The table lists the gap between filled and empty levels and maximum atomic spin moment of 11 point defects in crystals that contain nitrogen, calculated with HSE03 in VASP. All calculations use structures relaxed beforehand with r2SCAN.

```
crystal     crystal structure                                      defect  gap between filled and empty levels (eV)  max. spin moment of an atom (μB)
SiGe5N8                    Pm  Ge vacancy (site 3 of 5), cell of 27 atoms                                     0.232                              0.62
AlIn2N3                    Cm  In vacancy (site 3 of 4), cell of 35 atoms                                     0.449                              0.50
CaLiN                    Pnma                Ca vacancy, cell of 23 atoms                                     0.162                              0.49
ScInN2                   Amm2  Sc vacancy (site 2 of 3), cell of 23 atoms                                     0.000                              0.37
Al3B4N7                   R3m                                     4.76% C                                     0.885                              0.33
Sc2GaIn2N5                 Cm                   C-doped, cell of 30 atoms                                     0.628                              0.28
Hf3N4                   I-43d            N interstitial, cell of 29 atoms                                     0.000                              0.27
Al2GaB3N6                P3m1                  Si-doped, cell of 48 atoms                                     0.774                              0.12
Sc2InN3                 P-3m1                In vacancy, cell of 47 atoms                                     0.000                              0.12
Si3N4                   I-43d                  Al-doped, cell of 28 atoms                                     0.000                              0.08
AlGaB4N6                   Pm                  Si-doped, cell of 24 atoms                                     0.481                              0.07
```

For the 3 crystals that contain boron, the mean gap between filled and empty levels comes to 0.713 eV. The remaining crystals average 0.184 eV. Sorting by maximum atomic spin moment leaves the gap between filled and empty levels without a recognizable pattern.